## Point defects in crystals that contain oxygen: change in volume per atom, maximum gap near the Fermi level and distance to the site's neighbours

Each of the 8 point defects in crystals that contain oxygen in the table was calculated with r2SCAN in the unnamed code, and the table gives the resulting change in volume per atom, maximum gap near the Fermi level and distance to the site's neighbours.

| crystal | crystal structure | defect | change in volume (%) | max. gap near the Fermi level (eV) | mean distance to neighbours (Å) |
|---|---|---|---|---|---|
| K2NbSbO6 | Pmm2 | Ba-doped, cell of 40 atoms | 3.0 | 0.968 | 2.82 |
| ZnO | rock salt | Ag-doped, cell of 32 atoms | 1.9 | 0.390 | 2.28 |
| TiZnO3 | R-3 | Ag-doped, cell of 40 atoms | 1.7 | 2.408 | 2.24 |
| Al4CO4 | Cmc2_1 | 12.5% S | 5.4 | 2.278 | 2.19 |
| Al2O3 | R-3c | Ni-doped, cell of 70 atoms | 0.4 | 4.121 | 1.98 |
| LaGaO3 | R-3c | Al-doped, cell of 40 atoms | -0.9 | 4.707 | 1.92 |
| Na2MoO4 | spinel | Ta-doped, cell of 56 atoms | 0.6 | 4.616 | 1.86 |
| SiO2 | P4_12_12 | 6.25% Fe | 0.5 | 2.532 | 1.77 |

In maximum gap near the Fermi level, the table spans from Ag-doped ZnO, at 0.390 eV, up to Al-doped LaGaO3, at 4.707 eV. There is a general tendency for a larger maximum gap near the Fermi level to go with a smaller change in volume per atom. The tendency does not hold for Al4CO4 with 12.5% S and Ag-doped ZnO. Although the maximum gap near the Fermi level of Al4CO4 with 12.5% S is larger (2.278 eV compared with 0.390 eV), its change in volume per atom of 5.4 % is larger than the 1.9 % of Ag-doped ZnO.